Using MACE with MACE-MPA-0, we computed the outward shift of the neighbours and maximum shift of a host atom of 13 point defects in crystals that contain aluminium. The table gives the values.

```
crystal,crystal structure,defect,mean outward shift of neighbours (Å),max. shift of a host atom (Å)
Al4SbAs2P,P3m1,"As vacancy (site 1 of 2), cell of 31 atoms",-0.473,1.62
Al3SbAsP,P3m1,"Sb vacancy, cell of 23 atoms",-0.405,0.58
Al3Ga2P5,Cm,"P vacancy (site 4 of 5), cell of 29 atoms",-0.346,0.52
Al2GaB2As5,Imm2,"Al vacancy (site 2 of 2), cell of 49 atoms",-0.318,0.49
AlGa3GeO8,Cm,"O vacancy (site 5 of 8), cell of 25 atoms",-0.265,0.27
Al6GaBP8,F-43m,"B-on-P antisite (next to 3 Al and 1 Ga), cell of 32 atoms",-0.216,0.23
AlGa2P3,Imm2,"Ga vacancy, cell of 29 atoms",-0.127,0.13
AlCuO2,P6_3/mmc,"O vacancy, −2.4% biaxial strain in the (0001) plane, cell of 31 atoms",-0.060,0.32
Mg14ZnAl,Amm2,"Mg vacancy (site 3 of 7), cell of 31 atoms",-0.039,0.30
LiYAlSi2,Imm2,"Li-on-Al antisite, cell of 35 atoms",-0.017,0.06
Al2CoRh,P4/mmm,"Rh-on-Co antisite, cell of 32 atoms",0.042,0.04
Al5GaAs4P2,Cm,"As-on-P antisite, cell of 36 atoms",0.070,0.07
LaYAl2O6,R32,"La vacancy, cell of 39 atoms",0.101,0.10
```

The maximum shift of a host atom was largest for the As vacancy in Al4SbAs2P (1.62 Å) and smallest for the Rh-on-Co antisite in Al2CoRh (0.04 Å). There was a general trend in the table for the outward shift of the neighbours to be smaller when the maximum shift of a host atom was larger. The trend did not hold for the O vacancy in AlCuO2 and the O vacancy in AlGa3GeO8: the O vacancy in AlCuO2 had the larger maximum shift of a host atom (0.32 Å, against 0.27 Å for the O vacancy in AlGa3GeO8), but its outward shift of the neighbours, -0.060 Å, was larger than that of the O vacancy in AlGa3GeO8, -0.265 Å. The trend also failed for the Mg vacancy in Mg14ZnAl and the B-on-P antisite in Al6GaBP8. Although the Mg vacancy in Mg14ZnAl had a larger maximum shift of a host atom than the B-on-P antisite in Al6GaBP8 (0.30 Å vs. 0.23 Å), the outward shift of the neighbours of the Mg vacancy in Mg14ZnAl (-0.039 Å) was larger than that of the B-on-P antisite in Al6GaBP8 (-0.216 Å). We split the table into the 4 crystals that contain arsenic and the rest. Their mean maximum shifts of a host atom were 0.69 Å and 0.22 Å.